The table below lists the effective hole mass and band gap of 9 crystals of three elements, as calculated with mBJ in VASP. The crystal structures had been relaxed beforehand with another method, r2SCAN.

```
crystal          hole mass (mₑ)  band gap (eV)
ZrGeO4 (Cmmm)             1.982           2.88
Al2SiO5 (P-1)             2.781           7.65
V2Zn3O8 (Cmce)            2.086           3.41
MgSnS3 (Cm)               1.271           1.47
NaAuTe4 (P2/c)            0.668           0.77
HgCdTe2 (P3m1)            0.181           0.61
TaBiO4 (Cmmm)             0.467           2.83
MgSiAs2 (I-42d)           0.314           1.90
MgZn7O8 (Cm)              1.169           2.87
```

The band gap ranges from 0.61 eV for HgCdTe2 to 7.65 eV for Al2SiO5. As a rule, though not always, the crystals whose effective hole mass is larger are also those whose band gap is larger. An exception is MgSnS3: its effective hole mass is larger than that of TaBiO4 (1.271 mₑ against 0.467 mₑ), yet its band gap is smaller (1.47 eV against 2.83 eV). The comparison of NaAuTe4 with MgSiAs2 provides a further case. For NaAuTe4 the effective hole mass is 0.668 mₑ, which is larger than the 0.314 mₑ found for MgSiAs2, and yet the band gap of NaAuTe4, at 0.77 eV, is smaller than that of MgSiAs2, at 1.90 eV.